We ran PET-OMAD-S calculations in UPET 0.3.1 for 11 crystals that contain nitrogen, and the table gives their elastic constant C44, shear modulus and volume per atom. Keep in mind that these calculations say nothing about whether every crystal here can actually be made. Some exist only on paper.

| crystal | structure | C44 (GPa) | shear modulus (GPa) | volume per atom (Å³) |
|---|---|---|---|---|
| Ga2In3Sb4N | R3m | 16 | 16.7 | 27.95 |
| CuRh2N2Cl2 | R3m | 21 | 34.6 | 13.74 |
| Sc2InN3 | P3m1 | 37 | 45.8 | 14.60 |
| ScAl2InN4 | P4mm | 13 | 58.1 | 10.27 |
| TaWN | P3m1 | 99 | 90.6 | 12.57 |
| Zr2Ti4NbN7 | R-3m | 189 | 143.9 | 10.16 |
| ZrTi4N5 | I4/m | 109 | 145.8 | 9.85 |
| HfMoCN | P-3m1 | 166 | 153.5 | 11.12 |
| Hf3CN2 | P-3m1 | 194 | 164.8 | 11.67 |
| AlBN2 | P-4m2 | 192 | 166.5 | 8.07 |
| Zr2Ti2C3N | R-3m | 179 | 167.7 | 11.13 |

The elastic constant C44 ranges from 13 GPa for ScAl2InN4 up to 194 GPa for Hf3CN2. In most pairs, the crystal with the higher shear modulus also has the higher elastic constant C44. Compare ScAl2InN4 with CuRh2N2Cl2. With 58.1 GPa, ScAl2InN4 has a higher shear modulus than CuRh2N2Cl2 (34.6 GPa), and still its elastic constant C44 of 13 GPa is lower than that of CuRh2N2Cl2, which is 21 GPa. Zr2Ti4NbN7 and ZrTi4N5 have nearly the same shear modulus (143.9 GPa and 145.8 GPa) but clearly different elastic constants C44: 189 GPa and 109 GPa. A mean elastic constant C44 of 22 GPa holds for the 3 crystals that contain indium, compared with 144 GPa for the others.